The band gap and effective hole mass of 12 crystals that contain germanium are listed below. They were computed with VASP, using AM05. The crystal structures had been relaxed with PBE before these calculations. The mean atomic mass depends only on the formula, not on the calculations.

```
crystal             band gap (eV)  hole mass (mₑ)  mean atomic mass (u)
ZnCdGeSnO6 (R3)              1.51             3.2                 46.51
ZnCdGe2O6 (R3)               1.82             2.2                 41.90
ZrGe3Sn2O9 (P-3m1)           2.02             1.8                 46.03
Ge2Sn3O10 (Cmmm)             0.65             1.5                 44.09
SiGe2SnO8 (Immm)             1.65             1.4                 35.00
Li2GeSeS2 (Cc)               1.93             1.4                 38.27
SiGe2SnO8 (P-1)              1.48             1.4                 35.00
Si3GeO8 (Immm)               3.41             1.3                 23.74
Si2GeN4 (Pm)                 3.41             1.2                 26.40
Si2GeS6 (C222)               1.26             1.1                 35.68
Li2GeSe3 (Cc)                1.58             0.6                 53.90
Ge5SnTe4Se2 (Cm)             0.41             0.2                 95.85
```

At the top of the range in effective hole mass stands ZnCdGeSnO6, with 3.2 mₑ. At the bottom stands Ge5SnTe4Se2, with 0.2 mₑ. In this table, the band gap and the effective hole mass show no clear relation. The effective hole mass averages 0.7 mₑ over the 3 crystals that contain selenium. Over the rest it averages 1.7 mₑ.

Whether each crystal can be made is not settled by such calculations. Some of them exist only on paper.